We calculated the surface energy and mean nearest-neighbour distance of 17 films that contain aluminium. The method was PET-MAD-S 1.6. The program was UPET. The results are collected in the table below.

```
crystal           crystal structure    film  surface energy (J/m²)  mean nearest-neighbour distance (Å)
AlGaO3(100)                    C2/m  17.5 Å                  0.844                                1.840
Al4As3F3(010)                    Cm   4.0 Å                  0.465                                2.012
GaAlN2(110)                  P4/mmm  12.4 Å                  1.261                                2.042
ScAlN2(001)                I4_1/amd   4.2 Å                  1.582                                2.049
Al3Ga2As2P3(100)               Imm2   4.0 Å                  0.701                                2.318
Al3AsP2(11-20)                 P3m1   5.9 Å                  0.977                                2.350
AlGa2AsP2(11-20)               P3m1   5.9 Å                  0.899                                2.352
AlCo(110)                 CsCl type  12.1 Å                  2.414                                2.407
Al2GaAs3(010)                  Imm2  12.2 Å                  0.871                                2.442
AlAs(110)               zinc blende  22.3 Å                  0.828                                2.447
Al5Cu3Ru2(100)                 C2/m  12.1 Å                  2.298                                2.477
Al2Pt(110)             antifluorite   8.4 Å                  1.435                                2.481
AlCuAg(11-20)                   R3m   7.2 Å                  1.121                                2.524
AlGa2Sb2As(100)                Imm2   8.5 Å                  0.629                                2.547
AlGaAu(11-20)                  R-3m   8.5 Å                  1.078                                2.597
AlSb(010)                        Cm   8.0 Å                  0.113                                2.656
AlAg(11-20)                    R-3m   8.7 Å                  1.061                                2.732
```

The mean nearest-neighbour distance is largest for AlAg(11-20). Its value is 2.732 Å. The mean nearest-neighbour distance is smallest for AlGaO3(100). Its value is 1.840 Å. We looked for a connection between the surface energy and the mean nearest-neighbour distance. In this table, none is clearly visible. AlGaO3(100) and AlAs(110) make an instructive pair. The surface energy is 0.844 J/m² for AlGaO3(100) and 0.828 J/m² for AlAs(110). The mean nearest-neighbour distance, however, is 1.840 Å for AlGaO3(100) and 2.447 Å for AlAs(110).